**Computed band gap, ionisation energy and electron affinity for films with (100) faces**

We calculated the band gap, ionisation energy and electron affinity of 7 films with (100) faces using PBE+D3 as implemented in VASP, and the results are collected in the following table. All calculations were carried out on structures that had been relaxed beforehand using r2SCAN.

| crystal | crystal structure | film | band gap (eV) | ionisation energy (eV) | electron affinity (eV) |
|---|---|---|---|---|---|
| MgCdHg3S5(100) | Imm2 | 8.3 Å | 1.2 | 5.763 | 4.597 |
| ZnCd2Se2S(100) | I-4m2 | 10.5 Å | 1.4 | 5.654 | 4.242 |
| GaB2As3(100) | Imm2 | 3.6 Å | 1.4 | 5.247 | 3.889 |
| KAg2AsO4(100) | I-42m | 14.7 Å | 0.5 | 5.240 | 4.723 |
| Al2GaSbAs2(100) | I-4m2 | 8.4 Å | 0.8 | 4.860 | 4.045 |
| AlIn2SbAs2(100) | Imm2 | 6.5 Å | 0.3 | 4.855 | 4.540 |
| Al4GaSb5(100) | Imm2 | 8.7 Å | 0.8 | 4.788 | 4.034 |

A higher ionisation energy is mostly found in crystals whose band gap is also larger. For GaB2As3(100) and MgCdHg3S5(100) the tendency does not hold. With 1.4 eV, the band gap of GaB2As3(100) is larger than the 1.2 eV of MgCdHg3S5(100), yet its ionisation energy, 5.247 eV, is lower than 5.763 eV. For the 3 crystals that contain antimony, the mean ionisation energy amounts to 4.834 eV, whereas the other crystals have a mean of 5.476 eV.